The table below lists the defect formation energy and maximum shift of a host atom of 13 point defects in crystals that contain tungsten, calculated with PET-OMat-S in UPET 0.3.1.

| crystal | crystal structure | defect | defect formation energy (eV) | max. shift of a host atom (Å) |
|---|---|---|---|---|
| NbWMoSi6 | Imm2 | N interstitial, cell of 28 atoms | 2.075 | 0.261 |
| WSe2 | – | Se-on-W antisite, sheet, cell of 36 atoms | 5.052 | 0.193 |
| Al5NiW2 | P4/mmm | Al vacancy (next to 6 Al, 2 Ni and 4 W), cell of 31 atoms | 2.440 | 0.154 |
| W2Si3Ge | Cmmm | H interstitial, cell of 25 atoms | 1.255 | 0.134 |
| AlWBi | I4mm | Bi-on-W antisite, cell of 27 atoms | 2.093 | 0.124 |
| W2MoSi5Ge | Fmm2 | Ge-on-W antisite, cell of 27 atoms | 4.492 | 0.095 |
| ZrWBC | R3m | W-on-Zr antisite, cell of 28 atoms | 2.005 | 0.074 |
| WMo2Se4S2 | – | W-on-Se antisite (next to 1 Mo and 2 W), sheet, cell of 27 atoms | 5.508 | 0.070 |
| WMoSi4 | Cmme | W vacancy, cell of 35 atoms | 3.463 | 0.058 |
| ZrW2 | I4_1/amd | W vacancy, −2.4% biaxial strain in the (001) plane, cell of 23 atoms | 3.289 | 0.057 |
| Hf2TiWC4 | C2/m | Ti-on-Hf antisite, cell of 32 atoms | 0.286 | 0.046 |
| NbAlWC | P6_3mc | Al-on-W antisite, cell of 32 atoms | 0.686 | 0.042 |
| W | bcc | W vacancy, cell of 31 atoms | 3.277 | 0.025 |

- The maximum shift of a host atom was largest for the N interstitial in NbWMoSi6 (0.261 Å) and smallest for the W vacancy in W (0.025 Å).
- Across the table, the maximum shift of a host atom gave no clear indication of the defect formation energy.
- The 3 crystals that contain carbon had a mean maximum shift of a host atom of 0.054 Å, the others one of 0.117 Å.

Each defect was neutral, and atoms were exchanged with the pure elements in computing its energy.